Computed electron affinity, ionisation energy and minimum direct gap for films that contain oxygen

In this table, 14 films that contain oxygen appear with their electron affinity, ionisation energy and minimum direct gap. None of the numbers were measured. All were calculated with PBEsol in CP2K. All structures were first relaxed with HSE06, and these relaxed structures were used here.

| crystal | crystal structure | film | electron affinity (eV) | ionisation energy (eV) | minimum direct gap (eV) |
|---|---|---|---|---|---|
| Mg2V2O7(110) | C2/m | 10.1 Å | 4.7 | 7.60 | 2.956 |
| NbGaO4(001) | P2/c | 9.9 Å | 4.4 | 6.98 | 2.597 |
| TeO2(100) | P2_12_12_1 | 6.4 Å | 3.8 | 6.36 | 2.568 |
| HfO2(100) | P2_1/c | 15.1 Å | 3.7 | 7.48 | 3.752 |
| Ca2Ge3O8(110) | C2/m | 10.3 Å | 3.7 | 6.69 | 3.081 |
| MgGeO3(10-11) | R-3 | 12.3 Å | 3.4 | 5.90 | 2.551 |
| SrZnO2(010) | Pnma | 6.6 Å | 3.3 | 5.04 | 1.771 |
| Sc6TeO12(10-11) | R-3 | 11.8 Å | 3.2 | 6.21 | 3.002 |
| Ba2Sn3O8(110) | C2/m | 11.4 Å | 3.0 | 4.91 | 2.054 |
| LaNbO4(110) | C2/c | 4.9 Å | 2.6 | 6.86 | 4.288 |
| Sr3SiO(100) | Pnma | 3.5 Å | 2.3 | 2.48 | 0.148 |
| Ba2Cu2O3(100) | C2/m | 6.5 Å | 1.8 | 3.37 | 1.768 |
| Ba3MoO6(010) | C2/m | 6.0 Å | 1.8 | 4.39 | 2.661 |
| LaTaO4(110) | Cmc2_1 | 11.4 Å | 1.7 | 5.72 | 4.082 |

Sorting by ionisation energy brings out a trend: the minimum direct gap is mostly larger where the ionisation energy is higher, even if not in every case. For NbGaO4(001) and LaTaO4(110) the tendency is reversed: ionisation energy 6.98 eV against 5.72 eV, minimum direct gap 2.597 eV against 4.082 eV, so NbGaO4(001) has the higher ionisation energy but the smaller minimum direct gap. Similar ionisation energy (6.98 eV for NbGaO4(001), 6.86 eV for LaNbO4(110)) goes here with a clearly different minimum direct gap (2.597 eV and 4.288 eV).